The workflow computed defect formation energy and outward shift of the neighbours for 11 zirconium vacancies in crystals that contain nitrogen. It used PBEsol as the method and the unnamed code as the program. The results are collected in the following table.

| crystal | crystal structure | defect | defect formation energy (eV) | mean outward shift of neighbours (Å) |
|---|---|---|---|---|
| Zr3HfN4 | C2/m | Zr vacancy (site 1 of 3), cell of 31 atoms | 3.1 | 0.080 |
| ZrTi2N3 | P-3m1 | Zr vacancy, cell of 23 atoms | 3.2 | 0.041 |
| ZrHfN | Pmn2_1 | Zr vacancy, cell of 23 atoms | 4.1 | 0.045 |
| Zr3TiNb2N6 | Cm | Zr vacancy (site 3 of 3), cell of 23 atoms | 2.8 | 0.066 |
| Zr5HfN6 | C2/m | Zr vacancy (site 2 of 3), cell of 23 atoms | 3.3 | 0.087 |
| ZrN | I4/mmm | Zr vacancy, +1.6% biaxial strain in the (001) plane, cell of 31 atoms | 3.8 | 0.073 |
| Zr3Hf2N5 | C2/m | Zr vacancy (site 1 of 2), cell of 29 atoms | 2.9 | 0.076 |
| Zr3Hf2VN6 | C2 | Zr vacancy (site 1 of 3), cell of 35 atoms | 3.1 | 0.051 |
| Zr3HfNb2N6 | P-6m2 | Zr vacancy (site 1 of 2), cell of 47 atoms | 3.2 | 0.061 |
| Zr2CN | Pmmm | Zr vacancy (next to 2 C and 4 N), +3% biaxial strain in the (100) plane, cell of 31 atoms | 5.5 | 0.132 |
| ZrTiN | Cmmm | Zr vacancy, cell of 23 atoms | 4.2 | 0.033 |

The outward shift of the neighbours does not follow the defect formation energy in any clear way here. For the Zr vacancy in Zr2CN, the defect formation energy is 5.5 eV. No other crystal in the table reaches this value. At the other end, the Zr vacancy in Zr3TiNb2N6 has the lowest defect formation energy, 2.8 eV. The defects are neutral. Their energies refer to atoms exchanged with the pure elements.